Computed mean nearest-neighbour distance, minimum direct gap, lattice parameter c and density of crystals with the wurtzite structure

We ran optB88-vdW calculations in SIESTA on 9 crystals with the wurtzite structure, and the table shows the resulting mean nearest-neighbour distance, minimum direct gap, lattice parameter c and density.

<table>
<tr><th>crystal</th><th>mean nearest-neighbour distance (Å)</th><th>minimum direct gap (eV)</th><th>c (Å)</th><th>density (g/cm³)</th></tr>
<tr><td>MgSe</td><td>2.60</td><td>2.8</td><td>6.885</td><td>3.176</td></tr>
<tr><td>CdS</td><td>2.57</td><td>1.1</td><td>6.850</td><td>4.610</td></tr>
<tr><td>LiBr</td><td>2.56</td><td>5.0</td><td>6.757</td><td>2.795</td></tr>
<tr><td>ZnSe</td><td>2.50</td><td>1.2</td><td>6.703</td><td>4.964</td></tr>
<tr><td>MgS</td><td>2.47</td><td>3.4</td><td>6.519</td><td>2.002</td></tr>
<tr><td>PbO</td><td>2.43</td><td>1.8</td><td>5.557</td><td>8.395</td></tr>
<tr><td>ZnS</td><td>2.37</td><td>2.2</td><td>6.357</td><td>3.947</td></tr>
<tr><td>ZnO</td><td>1.99</td><td>1.0</td><td>5.269</td><td>5.555</td></tr>
<tr><td>AlN</td><td>1.91</td><td>4.3</td><td>5.039</td><td>3.172</td></tr>
</table>

The minimum direct gap and the density broadly move in opposite directions here, with a larger minimum direct gap typically paired with a lower density. The tendency does not hold for PbO and CdS. Although the minimum direct gap of PbO is larger (1.8 eV against 1.1 eV), its density is higher than that of CdS (8.395 g/cm³ against 4.610 g/cm³). The series ZnO 5.555 g/cm³, ZnS 3.947 g/cm³, ZnSe 4.964 g/cm³ replaces one element by the next heavier one in its group, but the density neither rises nor falls all the way. The density ranges from 2.002 g/cm³ for MgS up to 8.395 g/cm³ for PbO.